Crystals that contain hydrogen: density and volume per atom

The table lists the density and volume per atom of 13 crystals that contain hydrogen, calculated with PBE in the unnamed plane-wave code. The column of mean atomic mass is derived from the formula alone.

\begin{tabular}{lrrr}
\hline
crystal & density (g/cm³) & mean atomic mass (u) & volume per atom (Å³) \\
\hline
TiH5 (P6/mmm) & 2.87 & 8.8 & 5.1 \\
TiB2H2 (P6/mmm) & 2.99 & 14.3 & 7.9 \\
CuH2 (P4\_2/mcm) & 4.22 & 21.9 & 8.6 \\
CaH5 (C2) & 1.42 & 7.5 & 8.8 \\
NaOs2H6 (F-43m) & 8.12 & 45.5 & 9.3 \\
Zn4HO4 (P2/m) & 5.25 & 36.3 & 11.5 \\
Ca2H5 (P2/m) & 1.04 & 12.2 & 19.4 \\
SnH2 (P6/mmm) & 3.14 & 40.2 & 21.3 \\
CaTl2H2 (P-3m1) & 6.51 & 90.2 & 23.0 \\
SnH (R-3) & 4.14 & 59.9 & 24.0 \\
Tl2H (R3m) & 9.41 & 136.6 & 24.1 \\
SiTe4H (P4/mmm) & 5.04 & 89.9 & 29.6 \\
CsH (P6\_3/mmc) & 2.84 & 67.0 & 39.2 \\
\hline
\end{tabular}

Mean atomic mass and density mostly rise together: a higher mean atomic mass usually means a higher density. An exception: the mean atomic mass of CsH is higher than that of CuH2 (67.0 u against 21.9 u), but its density is lower (2.84 g/cm³ against 4.22 g/cm³). Volume per atom: 39.2 Å³ for CsH, 8.6 Å³ for CuH2. Since density equals mean atomic mass over volume per atom, the larger volume of CsH makes it less dense than CuH2 despite its heavier atoms.